Formation energy and lattice parameter a of crystals with the Heusler structure: calculated values

For 9 crystals with the Heusler structure, the formation energy and lattice parameter a given here were obtained from calculations with PET-OMat-S, performed in UPET 0.3.1.

```
crystal  formation energy (eV/atom)  a (Å)
AgPd2Ru                       0.342   6.34
FeIr2Sn                       0.062   6.30
GaCoCu2                       0.041   5.78
Mn2CoRh                      −0.101   5.90
ZnCo2Ge                      −0.138   5.74
LiCo2Ge                      −0.216   5.61
TiNi2Au                      −0.315   6.01
MnRu2Si                      −0.462   5.91
NaLi2Sb                      −0.579   6.83
```

The lattice parameter a does not follow the formation energy in any recognizable way across the crystals listed. Of all the entries, NaLi2Sb shows the largest lattice parameter a (6.83 Å), while LiCo2Ge shows the smallest lattice parameter a (5.61 Å).